Maximum zone-centre phonon frequency without LO shift, Young's modulus and longitudinal speed of sound of crystals of space group R-3m that contain phosphorus

The table gives maximum zone-centre phonon frequency without LO shift, Young's modulus and longitudinal speed of sound for 15 crystals of space group R-3m that contain phosphorus, calculated with PET-OMat-S in UPET 0.3.1.

```
crystal  max. phonon at Γ, no LO shift (cm⁻¹)  Young's modulus (GPa)  longitudinal speed of sound (km/s)
V2PN                                      602                    191                               7.510
AuPO2                                     500                     80                               4.322
Al2PN                                     473                    144                               7.987
K4CuP2                                    393                     22                               3.796
K4CdP2                                    325                     20                               3.522
Ca2PCl                                    266                     50                               5.072
HgPSe2                                    266                     38                               3.233
CuPTe2                                    261                     78                               4.034
Ca2PBr                                    256                     51                               4.607
Sn2PN                                     239                    108                               4.745
Cu2PI                                     216                     54                               3.669
Ag2PSe                                    208                     49                               4.022
Ba2PI                                     199                     33                               3.070
In2AsP                                    180                     72                               3.950
In2SbP                                    171                     49                               3.441
```

- At the ends of the Young's modulus range stand K4CdP2, with 20 GPa, and V2PN, with 191 GPa.
- Broadly, longitudinal speed of sound rises with Young's modulus.
- An exception is CuPTe2. Its Young's modulus, 78 GPa, is higher than that of Ca2PCl, 50 GPa, but its longitudinal speed of sound, 4.034 km/s, is lower than the 5.072 km/s of Ca2PCl.
- Mean Young's modulus: 148 GPa for the 3 crystals that contain nitrogen, 50 GPa for the others.